### Minimum direct gap, density and effective hole mass of crystals of space group C2/m

We used VASP 6.6.1 with PBEsol to calculate the minimum direct gap, density and effective hole mass of 9 crystals of space group C2/m, and the table summarizes what came out.

```
crystal     minimum direct gap (eV)  density (g/cm³)  hole mass (mₑ)
Ba5SeS4                       2.072              4.6             0.6
Cs2CuAgO2                     1.255              4.8             0.8
Sc6AlInN8                     0.491              4.9             0.3
Mg3CdO4                       2.695              5.0             1.2
NbNO                          1.843              5.1             1.8
WSn2O5                        2.552              6.3             1.8
Zr2HfSiO8                     2.507              6.3             2.4
Y5ScTa2O14                    3.449              6.4             2.5
LaLuO3                        3.901              8.3             2.1
```

The largest effective hole mass in the table belongs to Y5ScTa2O14, at 2.5 mₑ, while Sc6AlInN8 has the smallest, at 0.3 mₑ. The effective hole mass tends to follow the density, being larger for most crystals whose density is higher. A counterexample is Sc6AlInN8, whose density (4.9 g/cm³) is higher than that of Ba5SeS4 (4.6 g/cm³) but whose effective hole mass (0.3 mₑ) is smaller than the value for Ba5SeS4 (0.6 mₑ).